Let's look at 18 point defects in crystals that contain germanium. We use GPAW with PBE to calculate their defect formation energy and maximum gap near the Fermi level, and the table sums them up.

| crystal | crystal structure | defect | defect formation energy (eV) | max. gap near the Fermi level (eV) |
|---|---|---|---|---|
| GeSn3O8 | Pmm2 | Sn vacancy (site 6 of 6), cell of 23 atoms | 11.37 | 0.5 |
| Si4GeSnN8 | Pm | Si vacancy (site 4 of 4), cell of 27 atoms | 10.67 | 1.4 |
| ZrHfGe2O8 | I-4 | Cu interstitial, cell of 25 atoms | 5.55 | 1.4 |
| MgGeO3 | R32 | Ge-on-Mg antisite, cell of 40 atoms | 5.14 | 2.0 |
| Si5GeN8 | Pm | N vacancy (site 3 of 8), cell of 41 atoms | 5.00 | 1.5 |
| Si4GeC5 | Cm | Ge-on-C antisite (site 5 of 5), cell of 30 atoms | 4.05 | 0.9 |
| Si6GeC5 | P31m | C-on-Si antisite (site 1 of 3), cell of 36 atoms | 3.73 | 0.8 |
| GeC | P6_3mc | C-on-Ge antisite (site 1 of 3), cell of 36 atoms | 3.33 | 1.9 |
| Si13Ge3 | Cm | Si vacancy (site 9 of 13), cell of 31 atoms | 2.81 | 0.3 |
| Ge2SiN4 | Imma | Ge-on-Si antisite, cell of 28 atoms | 2.41 | 2.3 |
| Si2GeN4 | Cc | Ge-on-Si antisite (site 1 of 2), cell of 28 atoms | 2.18 | 3.0 |
| Zn2GeSnO6 | R3 | Ge-on-Zn antisite (site 2 of 2), cell of 40 atoms | 1.98 | 0.8 |
| Ge3N4 | I-43d | H interstitial, cell of 29 atoms | 1.36 | 1.5 |
| Mg2SiGeO6 | Cm | O interstitial, cell of 31 atoms | 1.17 | 3.3 |
| SiGe3 | R-3m | Si-on-Ge antisite (site 1 of 3), cell of 72 atoms | 0.04 | 0.3 |
| SiGe | Pmma | Si-on-Ge antisite, cell of 32 atoms | -0.05 | 0.3 |
| GeSnO4 | Cmmm | Sn-on-Ge antisite, cell of 24 atoms | -0.07 | 1.1 |
| HfGeO4 | I4_1/a | Hf-on-Ge antisite, cell of 24 atoms | -4.80 | 4.2 |

If we scan the defect formation energy column, the Sn vacancy in GeSn3O8 comes out on top and the Hf-on-Ge antisite in HfGeO4 ends up at the bottom. If we plot maximum gap near the Fermi level against defect formation energy for these crystals, we get no clear pattern. Among these crystals, 4 contain tin. Their defect formation energy averages 5.99 eV, compared with 2.28 eV for the others. The defect energies we give are for neutral defects, with atoms exchanged with the pure elements.